# Density and volume per atom across crystals of space group P3m1

For 11 crystals of space group P3m1, we calculated the density and volume per atom with r2SCAN, using VASP, and collect the results here. Unlike the other columns, the mean atomic mass follows directly from the formula.

| crystal | density (g/cm³) | volume per atom (Å³) | mean atomic mass (u) |
|---|---|---|---|
| CdPbTe2 | 5.84 | 40.9 | 144 |
| Zn3Hg3Te5Se | 6.77 | 31.0 | 126 |
| ZnCdPbSe3 | 5.80 | 29.7 | 104 |
| V3Pd3Pt2Ge2 | 9.62 | 17.4 | 101 |
| In3Ni2Cu3Pd4 | 10.15 | 14.7 | 90 |
| Zr5Ge3PbC3 | 6.11 | 20.8 | 76 |
| Co3Ni5Si2Ge2 | 8.49 | 10.9 | 56 |
| Al3In3PN5 | 5.15 | 14.2 | 44 |
| Al2GaInN4 | 5.14 | 11.9 | 37 |
| ZrSiC2 | 4.45 | 13.4 | 36 |
| Sc2BN3 | 3.31 | 11.9 | 24 |

Of all entries, CdPbTe2 has the largest volume per atom, at 40.9 Å³, and Co3Ni5Si2Ge2 the smallest, at 10.9 Å³. Looking across the table, mean atomic mass and volume per atom mostly move together, a higher mean atomic mass usually meaning a larger volume per atom. Compare Co3Ni5Si2Ge2 and ZrSiC2: Co3Ni5Si2Ge2 has the higher mean atomic mass, 56 u against 36 u, yet its volume per atom of 10.9 Å³ is smaller than the 13.4 Å³ found for ZrSiC2. Mean volume per atom: 30.5 Å³ for the 3 crystals that contain lead, 15.7 Å³ for the others.